VASP 6.6.1 calculations at the LDA level were carried out for 8 sheets that contain tellurium, and the resulting minimum direct gap, ionisation energy and electron affinity are tabulated below. The calculations were performed on structures previously relaxed at the r2SCAN+D3(BJ) level.

| crystal | form | minimum direct gap (eV) | ionisation energy (eV) | electron affinity (eV) |
|---|---|---|---|---|
| Ga4TeSe3 | 2 layers | 1.19 | 5.38 | 4.2 |
| MoTe4Br | 2 layers | 0.91 | 5.17 | 4.3 |
| SiSbTe3 | 2 layers | 0.98 | 5.03 | 4.3 |
| In2TeSe | 2 layers | 0.97 | 5.32 | 4.4 |
| GeBiTe3 | single layer | 1.25 | 5.48 | 4.5 |
| ThTe2I2 | 2 layers | 1.08 | 5.61 | 4.6 |
| Bi4Sb2Te9 | single layer | 1.00 | 5.38 | 4.7 |
| ThTe3 | 2 layers | 0.70 | 5.71 | 5.1 |

- The ionisation energy is mostly higher where the electron affinity is larger.
- Against this trend, the ionisation energy of MoTe4Br (5.17 eV) is lower than that of Ga4TeSe3 (5.38 eV), even though the electron affinity of MoTe4Br (4.3 eV) is larger than that of Ga4TeSe3 (4.2 eV).
- Among the crystals listed, ThTe3 has the highest ionisation energy, at 5.71 eV, and SiSbTe3 the lowest, at 5.03 eV.